Calculated values of degree of spin polarisation near the Fermi level and maximum atomic spin moment for 13 crystals of space group P3m1 are given below. All runs used LDA in Quantum ESPRESSO. Geometry: relaxed with PBE prior to the calculations recorded here. These calculations did not show whether all of these crystals can be made. Some of them exist only on paper.

| crystal | degree of spin polarisation (%) | max. spin moment of an atom (μB) |
|---|---|---|
| FeCoPd | 73.5 | 2.7 |
| ZrTiNbO6 | 73.2 | 0.3 |
| CoNiCu | 68.6 | 1.7 |
| CoPdPt | 64.8 | 2.0 |
| CoNiCu2 | 64.2 | 1.7 |
| YTiO3 | 63.7 | 0.5 |
| NaCoCuS2 | 48.6 | 1.8 |
| AlFeAsN | 46.4 | 2.8 |
| CoCu5Ag2 | 42.5 | 1.8 |
| NiCuRh | 31.1 | 0.7 |
| AlFePN | 28.3 | 2.9 |
| NaNiCuS2 | 13.8 | 0.5 |
| TaCrN2 | 8.3 | 1.2 |

The degree of spin polarisation near the Fermi level ranged from 8.3 % for TaCrN2 up to 73.5 % for FeCoPd. No clear relation between the degree of spin polarisation near the Fermi level and the maximum atomic spin moment was seen in this table. The mean degree of spin polarisation near the Fermi level was 27.7 % among the 3 crystals that contain nitrogen and 54.4 % among the rest. Similar degree of spin polarisation near the Fermi level did not mean similar maximum atomic spin moment here. For FeCoPd and ZrTiNbO6 the degree of spin polarisation near the Fermi level was 73.5 % and 73.2 %, while the maximum atomic spin moment was 2.7 μB and 0.3 μB.